The table lists maximum atomic spin moment and gap between filled and empty levels for 14 point defects in crystals that contain zirconium, all calculated with HSE06 in VASP 6.6.1. Relaxation of the structures was done separately, with r2SCAN, ahead of these runs.

| crystal | crystal structure | defect | max. spin moment of an atom (μB) | gap between filled and empty levels (eV) |
|---|---|---|---|---|
| ZrO2 | P4_2/nmc | Lu-doped, cell of 24 atoms | 0.1 | 0.00 |
| ZrSiC2 | P3m1 | V-doped, cell of 32 atoms | 0.1 | 0.00 |
| Li2ZrTeO6 | R3 | V-doped, cell of 40 atoms | 0.3 | 0.67 |
| ZrSiO4 | C2 | 25% Ga | 0.4 | 2.61 |
| ZrHfSi2O8 | Cm | 12.5% V | 1.0 | 3.40 |
| ZrTiPb2O6 | Pmm2 | 16.7% F | 0.9 | 0.66 |
| ZrTi2Pb3O9 | Pm | 5.56% N | 0.5 | 1.14 |
| ZrHf2TiO8 | I-4 | Nb-doped, cell of 24 atoms | 0.8 | 2.31 |
| ZrP2S6 | P4_2/m | Pb-doped, cell of 36 atoms | 0.3 | 1.36 |
| ZrHf3O8 | P-42m | In-doped, cell of 48 atoms | 0.0 | 0.00 |
| ZrGeO4 | I4_1/a | Bi-doped, cell of 24 atoms | 0.2 | 0.95 |
| Zr3HfO8 | P-4m2 | 8.33% Y | 0.1 | 0.00 |
| ZrCrO3 | Pnma | 8.33% N | 3.7 | 0.52 |
| Ba2ZrSnO6 | P4/mmm | Ba vacancy, cell of 29 atoms | 0.2 | 0.00 |

Sorting by maximum atomic spin moment roughly sorts by gap between filled and empty levels as well, with a larger maximum atomic spin moment usually meaning a larger gap between filled and empty levels. An exception is ZrCrO3 with 8.33% N against ZrSiO4 with 25% Ga. Its maximum atomic spin moment is larger (3.7 μB against 0.4 μB), yet its gap between filled and empty levels is smaller (0.52 eV against 2.61 eV). Among the 3 crystals that contain silicon, the mean gap between filled and empty levels comes to 2.00 eV, while the others have a mean of 0.69 eV.